Below you will find 8 crystals of space group Cmcm that contain bismuth, each with its formation energy and band gap as calculated in GPAW with PBE.

| crystal | formation energy (eV/atom) | band gap (eV) |
|---|---|---|
| SrBiClO2 | −2.0209 | 3.348 |
| SrBiBrO2 | −1.9690 | 3.182 |
| SrCuBiS3 | −0.9069 | 1.490 |
| Ba4BiAs | −0.7907 | 0.000 |
| Ba4BiP | −0.7309 | 0.000 |
| Cs2LiBi | −0.4307 | 0.558 |
| Cs2AgBi | −0.3463 | 0.754 |
| FeBi | 0.3874 | 0.000 |

As a rough guide, the crystals whose formation energy is higher are mostly the ones whose band gap is smaller. Compare Cs2AgBi with Ba4BiAs: the formation energy is −0.3463 eV/atom for Cs2AgBi and −0.7907 eV/atom for Ba4BiAs, so Cs2AgBi has the higher formation energy. Even so, its band gap of 0.754 eV is larger than the 0.000 eV of Ba4BiAs. Averaged over the 3 crystals that contain strontium, the band gap is 2.673 eV. For the remaining crystals the mean is 0.262 eV.